## Calculated gap between filled and empty levels and distance to the site's neighbours for point defects in crystals that contain rubidium

For 7 point defects in crystals that contain rubidium, the gap between filled and empty levels and distance to the site's neighbours given here come from PBEsol calculations run in Quantum ESPRESSO 7.5.

| crystal | crystal structure | defect | gap between filled and empty levels (eV) | mean distance to neighbours (Å) |
|---|---|---|---|---|
| RbKAu2 | Heusler | 25% Ba | 0.000 | 3.24 |
| RbZn4As3 | P4/mmm | Te-doped, cell of 32 atoms | 0.000 | 2.84 |
| RbI | CsCl type | Ba-doped, cell of 32 atoms | 0.000 | 3.64 |
| Rb2IBrO6 | R3m | 16.7% N | 0.172 | 1.91 |
| RbCuO | I4/mmm | 8.33% N | 0.443 | 1.78 |
| Rb2Al2As2O7 | Imm2 | 7.14% N | 0.687 | 1.85 |
| Rb2SiF6 | Fm-3m | H-doped, cell of 36 atoms | 6.016 | 1.54 |

Ba-doped RbI has the largest distance to the site's neighbours in the table (3.64 Å), and H-doped Rb2SiF6 has the smallest distance to the site's neighbours (1.54 Å). Where the gap between filled and empty levels is larger, the distance to the site's neighbours is mostly smaller. Compare Rb2Al2As2O7 with 7.14% N with RbCuO with 8.33% N: the gap between filled and empty levels is 0.687 eV against 0.443 eV, while the distance to the site's neighbours is 1.85 Å against 1.78 Å, so the distance to the site's neighbours of Rb2Al2As2O7 with 7.14% N is larger despite its larger gap between filled and empty levels.